## Crystals that contain titanium and their elastic constant C33 and Young's modulus

We use the unnamed code with PBEsol to calculate the elastic constant C33 and Young's modulus of 17 crystals that contain titanium. The table shows the results.

```json
[
  {"crystal": "CaTi2PbO6", "structure": "P4mm", "C33 (GPa)": 68, "Young's modulus (GPa)": 127},
  {"crystal": "TiAlCuAg", "structure": "P4mm", "C33 (GPa)": 152, "Young's modulus (GPa)": 138},
  {"crystal": "Zr3Ti3SiGe2", "structure": "P-62m", "C33 (GPa)": 194, "Young's modulus (GPa)": 213},
  {"crystal": "TiNb3", "structure": "P4/mmm", "C33 (GPa)": 211, "Young's modulus (GPa)": 45},
  {"crystal": "TiZn2PbO6", "structure": "R3", "C33 (GPa)": 230, "Young's modulus (GPa)": 164},
  {"crystal": "LiTiO2", "structure": "R-3m", "C33 (GPa)": 240, "Young's modulus (GPa)": 221},
  {"crystal": "TiAl2Pt", "structure": "P3m1", "C33 (GPa)": 263, "Young's modulus (GPa)": 141},
  {"crystal": "TiCuRu2", "structure": "P4/mmm", "C33 (GPa)": 267, "Young's modulus (GPa)": 222},
  {"crystal": "Ba2TiFeO6", "structure": "P4/mmm", "C33 (GPa)": 287, "Young's modulus (GPa)": 264},
  {"crystal": "Ti3NbAl2N2", "structure": "P3m1", "C33 (GPa)": 314, "Young's modulus (GPa)": 294},
  {"crystal": "Ba3ZrTi2O9", "structure": "P-3m1", "C33 (GPa)": 316, "Young's modulus (GPa)": 269},
  {"crystal": "Ba3HfTi2O9", "structure": "P-3m1", "C33 (GPa)": 322, "Young's modulus (GPa)": 275},
  {"crystal": "Ca2ZrTiO6", "structure": "P4/mmm", "C33 (GPa)": 352, "Young's modulus (GPa)": 245},
  {"crystal": "HfTiPC", "structure": "P4/mmm", "C33 (GPa)": 485, "Young's modulus (GPa)": 296},
  {"crystal": "Ti3Nb2N5", "structure": "R-3m", "C33 (GPa)": 489, "Young's modulus (GPa)": 440},
  {"crystal": "HfTi2CN2", "structure": "P3m1", "C33 (GPa)": 499, "Young's modulus (GPa)": 466},
  {"crystal": "Ti3Mo3C2N4", "structure": "P-3m1", "C33 (GPa)": 681, "Young's modulus (GPa)": 411}
]
```

The Young's modulus ranges from 45 GPa for TiNb3 up to 466 GPa for HfTi2CN2. Crystals with a higher elastic constant C33 tend to have a higher Young's modulus as well. Compared with Ti3NbAl2N2, Ca2ZrTiO6 goes against the trend. It has a higher elastic constant C33, 352 GPa instead of 314 GPa, and still its Young's modulus of 245 GPa is lower than the 294 GPa of Ti3NbAl2N2. The 4 crystals that contain nitrogen have a mean Young's modulus of 403 GPa, while the others average 202 GPa.